## Table of bulk modulus, density and Debye temperature for crystals that contain ruthenium

This report covers 7 crystals that contain ruthenium. Their bulk modulus, density and Debye temperature were obtained from r2SCAN+SOC calculations carried out with the unnamed plane-wave code.

| crystal | bulk modulus (GPa) | density (g/cm³) | elastic Debye temperature (K) |
|---|---|---|---|
| AlRu (CsCl type) | 220.8 | 8.021 | 537.0 |
| PdRuSi2 (P4/mmm) | 209.9 | 8.305 | 357.6 |
| VRuSb (half-Heusler) | 175.6 | 8.388 | 323.5 |
| TiRu (CsCl type) | 228.8 | 8.573 | 502.4 |
| RuSi (CsCl type) | 282.2 | 8.675 | 543.6 |
| NbRuSb (half-Heusler) | 181.3 | 8.965 | 353.6 |
| TaRuSb (half-Heusler) | 191.0 | 11.512 | 322.1 |

In the bulk modulus column the two ends are RuSi and VRuSb: RuSi has the highest bulk modulus with 282.2 GPa, and VRuSb the lowest bulk modulus with 175.6 GPa. If you compare two crystals from the table, the one with the higher bulk modulus usually also has the higher Debye temperature. Compare TiRu with AlRu. Although TiRu has a higher bulk modulus (228.8 GPa versus 220.8 GPa), its Debye temperature is lower (502.4 K versus 537.0 K).